# Calculated distance to the site's neighbours, change in volume per atom, gap between filled and empty levels and maximum atomic spin moment of selenium-doped crystals

The distance to the site's neighbours, change in volume per atom, gap between filled and empty levels and maximum atomic spin moment of 7 selenium-doped crystals are listed in the table below. All values were calculated at the rVV10 level with the unnamed code.

```
crystal  crystal structure                                                              defect  mean distance to neighbours (Å)  change in volume (%)  gap between filled and empty levels (eV)  max. spin moment of an atom (μB)
MnCl2                 R-3m                                          Se-doped, cell of 36 atoms                             2.51                  -0.1                                      0.04                               4.3
MoCl3                 C2/m                                          Se-doped, cell of 32 atoms                             2.41                   0.7                                      0.45                               1.3
MgCl2            CdI2 type  Se-doped, +1% biaxial strain in the (0001) plane, cell of 54 atoms                             2.63                  -0.1                                      0.47                               0.5
ZrI2Cl2               P2/c                                          Se-doped, cell of 30 atoms                             2.70                  -0.2                                      0.20                               0.4
BeCl2                 Ibam                                          Se-doped, cell of 30 atoms                             2.22                   0.8                                      0.97                               0.4
Pb3I5Br               P3m1                                          Se-doped, cell of 36 atoms                             2.96                  -1.5                                      0.00                               0.3
AlB5N6                  Cm                                          Se-doped, cell of 36 atoms                             2.00                   3.9                                      0.84                               0.2
```

A larger change in volume per atom is generally accompanied by a larger gap between filled and empty levels, although the trend is not strict. An exception is found for Se-doped MnCl2 and Se-doped ZrI2Cl2. The change in volume per atom of Se-doped MnCl2 is larger (-0.1 % against -0.2 %), yet its gap between filled and empty levels is smaller (0.04 eV against 0.20 eV). Among the crystals considered, Se-doped BeCl2 has the largest gap between filled and empty levels, at 0.97 eV, while the smallest gap between filled and empty levels, 0.00 eV, is obtained for Se-doped Pb3I5Br.